Table of Poisson's ratio and volume per atom for crystals with the fcc structure

Listed below are 8 crystals with the fcc structure with their Poisson's ratio and volume per atom, all calculated with rSCAN using VASP.

\begin{tabular}{lrr}
\hline
crystal & Poisson's ratio & volume per atom (Å³) \\
\hline
Au & 0.44 & 17.542 \\
Pd & 0.40 & 14.904 \\
Ag & 0.37 & 17.219 \\
Li & 0.31 & 21.070 \\
Re & 0.30 & 14.737 \\
Rh & 0.26 & 13.739 \\
Ru & 0.26 & 13.577 \\
Ir & 0.24 & 14.304 \\
\hline
\end{tabular}

The Poisson's ratio ranges from 0.24 for Ir to 0.44 for Au. Crystals with a larger volume per atom tend to have a higher Poisson's ratio. The tendency does not hold for Li and Pd. Although Li has a larger volume per atom, 21.070 Å³ against 14.904 Å³, its Poisson's ratio of 0.31 is lower than the 0.40 of Pd.